Films with (010) faces: minimum direct gap, electron affinity and ionisation energy

This table holds calculated values of the minimum direct gap, electron affinity and ionisation energy for 19 films with (010) faces. The calculations were done in GPAW at the HSE06@PBE level. Before these calculations, the structures were relaxed with a different method, PBEsol.

```
crystal            crystal structure                   film  minimum direct gap (eV)  electron affinity (eV)  ionisation energy (eV)
ZrHfO4(010)                   P2_1/c                  7.3 Å                      5.7                   3.095                     8.7
SrCl2(010)                      Pnnm                 16.6 Å                      6.4                   2.154                     8.6
ZrGeO4(010)                     Cmmm                 16.7 Å                      2.9                   5.619                     8.5
Ta2O5(010)                      Pmmn                  6.5 Å                      4.8                   3.031                     6.8
MgZnO2(010)                     Pmmn                  4.2 Å                      4.0                   2.732                     6.6
Pt2GeCO2(010)                     Pc                 10.8 Å                      1.1                   5.622                     6.6
Zr3Si3H2N6F4(010)                  –  7 Å, H at the surface                      4.0                   2.426                     6.4
Na2LiN3O6(010)                  Imm2                  5.1 Å                      4.6                   1.919                     6.3
PdPtSe4(010)                  P2_1/c                  5.9 Å                      1.7                   4.162                     5.8
Mg2Be4P3N(010)                    Cm                  3.5 Å                      3.3                   2.633                     5.8
Ga5As3P2(010)                     Cm                  3.9 Å                      2.5                   3.416                     5.7
Ga3InAs2P2(010)                   Cm                  4.0 Å                      2.6                   3.415                     5.7
AlInAsP(010)                      Cc                  8.2 Å                      2.3                   3.753                     5.7
Al3Ga2InAs6(010)                  Cm                  6.1 Å                      1.1                   4.746                     5.6
Al6SbAs3P2(010)                   Cm                 18.1 Å                      1.8                   4.187                     5.5
Sn2PbO3(010)                  P2_1/m                  3.9 Å                      2.3                   3.155                     5.4
Ga4SbAsP2(010)                    Cm                  6.0 Å                      1.0                   4.681                     5.4
NaBiS2(010)                     Fdd2                  8.7 Å                      1.3                   3.704                     5.0
SrSiN2(010)                   P2_1/c                  7.3 Å                      3.1                   1.396                     4.4
```

SrCl2(010) has the largest minimum direct gap of the table, 6.4 eV. At the other end is Ga4SbAsP2(010), with 1.0 eV. Crystals with a larger electron affinity mostly have a smaller minimum direct gap, although this is a tendency rather than a strict rule. An exception appears with ZrHfO4(010) and SrSiN2(010). The minimum direct gap of ZrHfO4(010) is larger (5.7 eV, against 3.1 eV for SrSiN2(010)), even though ZrHfO4(010) has the larger electron affinity (3.095 eV, against 1.396 eV). A similar case involves ZrGeO4(010) and NaBiS2(010). Comparing the two, ZrGeO4(010) has the larger electron affinity at 5.619 eV, whereas NaBiS2(010) has 3.704 eV. Even so, the minimum direct gap of ZrGeO4(010) is larger than that of NaBiS2(010), 2.9 eV against 1.3 eV. If we separate out the 6 crystals that contain arsenic, their minimum direct gap averages 1.9 eV. For the rest, the average is 3.5 eV.